Table of maximum zone-centre phonon frequency without LO shift, density and minimum optical phonon frequency for crystals that contain yttrium

Here are calculated maximum zone-centre phonon frequency without LO shift, density and minimum optical phonon frequency for 11 crystals that contain yttrium. The calculations were done with PET-OMat-S in UPET.

```
crystal       structure  max. phonon at Γ, no LO shift (cm⁻¹)  density (g/cm³)  min. optical phonon at Γ (cm⁻¹)
Y2In3BN6             Cm                               1167.93            5.718                           -436.7
YAl4N5           I4/mmm                                805.66            4.396                           -165.4
La3YSc4O12        Im-3m                                789.98            5.435                           -275.2
YAlO3              R-3c                                739.49            5.255                             35.8
Y2Sc2BN5            R3m                                650.89            5.011                           -518.0
YGaInN3            Imm2                                546.38            6.909                           -193.2
YInN2                Pm                                545.07            6.926                             92.2
Y2Fe3Ru3Si4        P2/m                                448.14            6.958                            -25.9
YTaP2Cl2           R-3m                                354.91            5.077                           -107.1
YAu2             I4/mmm                                158.39           12.603                             69.7
YAu3         Cu3Au type                                145.14           13.626                             55.8
```

As a rule, the higher the minimum optical phonon frequency, the lower the maximum zone-centre phonon frequency without LO shift, although the trend is not strict. One exception is YAl4N5: its minimum optical phonon frequency is higher than that of Y2Sc2BN5 (-165.4 cm⁻¹ against -518.0 cm⁻¹), yet its maximum zone-centre phonon frequency without LO shift is higher (805.66 cm⁻¹ against 650.89 cm⁻¹). A further case is YAlO3 compared with YGaInN3. Its minimum optical phonon frequency is higher (35.8 cm⁻¹ versus -193.2 cm⁻¹), and still the maximum zone-centre phonon frequency without LO shift comes out higher for YAlO3, at 739.49 cm⁻¹ against 546.38 cm⁻¹ for YGaInN3. The 5 crystals that contain nitrogen have a mean minimum optical phonon frequency of -244.2 cm⁻¹. The others average -41.1 cm⁻¹.

I list imaginary phonon frequencies as negative numbers in the table. Any negative entry therefore means the structure is not stable as given. Calculations of this kind don't show whether all of these crystals can be made. Some of them exist only on paper.